**Calculated electron affinity and band gap of films with (10-10) faces**

This section reports electron affinity and band gap of 7 films with (10-10) faces, computed with r2SCAN+D4 in VASP. All calculations used geometries relaxed beforehand with r2SCAN.

```
crystal,crystal structure,film,electron affinity (eV),band gap (eV)
BP(10-10),wurtzite,8.3 Å,4.39,0.908
HgS(10-10),wurtzite,7.2 Å,4.83,0.912
CdTe(10-10),wurtzite,11.9 Å,3.88,1.659
CdSe(10-10),wurtzite,7.5 Å,4.23,1.731
SiC(10-10),wurtzite,"8.0 Å, H-capped",1.78,3.374
Al5GaN6(10-10),P31m,14.1 Å,2.52,3.494
CsCdBr3(10-10),P6_3/mmc,19.8 Å,2.42,3.658
```

A larger band gap mostly goes with a smaller electron affinity in this set. A counterexample is HgS(10-10) against BP(10-10): its band gap is larger (0.912 eV against 0.908 eV), but its electron affinity of 4.83 eV is larger than the 4.39 eV of BP(10-10). At the upper end of the band gap range is CsCdBr3(10-10) with 3.658 eV. At the lower end is BP(10-10) with 0.908 eV.